Calculations with r2SCAN in GPAW 26.7.0 give the band gaps for the 10 crystals of space group R-3m in the table below. We did not relax the structures with the same method: that step had already been done with PBE+D3(BJ). Unlike the other columns, the mean atomic mass needs no calculation of this kind, since the formula alone fixes it.

```
crystal,band gap (eV),mean atomic mass (u)
CdCl2,4.04,61.1
Bi2Se3,0.40,131.0
Sb2S3,0.36,67.9
Bi2Te2S,0.33,141.0
Bi2Te2Se,0.24,150.4
TaS2,0.00,81.7
ZrCl,0.00,63.3
PtTe,0.00,161.3
Sb2Se3,0.00,96.1
Sb2Te3,0.00,125.3
```

The mean atomic mass and the band gap do not appear to be related in any clear way here.